Calculations with r2SCAN, performed in Quantum ESPRESSO, yield the band gap and effective electron mass of the 9 crystals with the rock-salt structure listed below. Structural relaxation preceded the calculations and was carried out with PBEsol.

```
crystal  band gap (eV)  electron mass (mₑ)
CsBr             4.911                0.37
NaBr             4.941                0.32
KCl              5.818                0.44
NaCl             5.944                0.40
MgO              5.490                0.35
RbCl             5.553                0.42
RbF              6.357                0.47
MgS              3.554                0.35
CsI              4.556                0.35
```

Crystals with a larger band gap tend to have a larger effective electron mass as well. Of NaBr and MgS, it is NaBr that has the larger band gap (4.941 eV, against 3.554 eV for MgS). Its effective electron mass, however, is smaller: 0.32 mₑ against 0.35 mₑ. Likewise, MgO has a larger band gap than CsBr, at 5.490 eV compared with 4.911 eV, but the effective electron mass of MgO (0.35 mₑ) is smaller than that of CsBr (0.37 mₑ). The mean effective electron mass is 0.42 mₑ over the 3 crystals that contain chlorine and 0.37 mₑ over the remaining ones.